# Point defects in crystals that contain oxygen and their maximum atomic spin moment and maximum gap near the Fermi level

For 17 point defects in crystals that contain oxygen, the table gives the maximum atomic spin moment and maximum gap near the Fermi level. The calculations used PBEsol+U as implemented in SIESTA. Before these calculations, the structures were relaxed with PBEsol.

```
crystal     crystal structure                                                                               defect  max. spin moment of an atom (μB)  max. gap near the Fermi level (eV)
CaCdMo2O8                 I-4                                                           Nb-doped, cell of 24 atoms                              0.13                               2.412
LaYCuAuO4               P-6m2                                                           Mn-doped, cell of 48 atoms                              4.07                               1.003
Mg4TiSiO8                P3m1                                                                              4.17% F                              0.80                               4.197
TiSiO4                   P321                                                                              4.17% N                              0.81                               2.918
MnWO4                    P2/c                                                           Mo-doped, cell of 24 atoms                              4.55                               1.097
AlFeBi2O6                  R3                                                           Zn-doped, cell of 40 atoms                              4.10                               2.096
Ta3VO10                    Pm                                                                               2.5% F                              0.54                               0.750
K2NiO2                 I4/mmm             Cu interstitial, −1% biaxial strain in the (001) plane, cell of 26 atoms                              1.42                               0.786
NiO                      R-3m                                                           Cu-doped, cell of 28 atoms                              1.63                               2.067
NiS2O8                     R3                                                           Cl-doped, cell of 33 atoms                              1.41                               1.438
ZrHfTiGeO8                 Pm                                                                              12.5% N                              0.78                               0.844
NaMnO2                    P-1                                                         Mn vacancy, cell of 31 atoms                              3.76                               0.498
Si3GeO8                    C2                                                    Cu interstitial, cell of 25 atoms                              0.31                               1.811
Sr2TiO4                  Immm  O vacancy (site 3 of 3), −0.75% biaxial strain in the (100) plane, cell of 34 atoms                              0.43                               2.054
PbTiO3                   P4mm                                                                             5.56% Cl                              0.63                               1.803
FeBO3                    R-3c                                                           In-doped, cell of 40 atoms                              4.25                               2.147
MnP2O6                  P-31m                                                           Cl-doped, cell of 27 atoms                              4.72                               2.891
```

At 4.197 eV, the maximum gap near the Fermi level of Mg4TiSiO8 with 4.17% F is the largest in the set. The maximum gap near the Fermi level of the Mn vacancy in NaMnO2 is the smallest, at 0.498 eV. The maximum atomic spin moment shows no clear trend with the maximum gap near the Fermi level. Crystals that contain silicon (3 of them) have a mean maximum gap near the Fermi level of 2.975 eV, compared with 1.563 eV for the others. Zn-doped AlFeBi2O6 and Cu-doped NiO are close in maximum gap near the Fermi level (2.096 eV, 2.067 eV) but not in maximum atomic spin moment (4.10 μB, 1.63 μB).